Calculated density and formation energy of crystals that contain gallium

For 10 crystals that contain gallium, the density and formation energy were calculated with r2SCAN, using the unnamed plane-wave code. The results are given in the table below.

```
crystal	density (g/cm³)	formation energy (eV/atom)
GaMo3 (Pm-3n)	9.854	-0.19
GaAg9Sn2 (P-3m1)	9.677	0.04
GaInCuO4 (R3m)	6.417	-1.55
AlGaCu2O4 (P2/m)	5.745	-1.89
GaB2Sb2As (P3m1)	5.718	0.28
ScGaN2 (P4/mmm)	5.628	-1.09
ScAlGaInO6 (R3)	5.535	-2.70
CaGa2 (P6_3/mmc)	4.735	-0.60
Ga5As2P3 (R3m)	4.628	-0.49
AlGaCu2SeS3 (P1)	4.306	-0.81
```

The highest density in the table belongs to GaMo3, at 9.854 g/cm³, and the lowest to AlGaCu2SeS3, at 4.306 g/cm³. Within this table, the density and the formation energy appear to be unrelated. Although the density of GaB2Sb2As (5.718 g/cm³) is close to that of ScGaN2 (5.628 g/cm³), their formation energy differs clearly: 0.28 eV/atom against -1.09 eV/atom.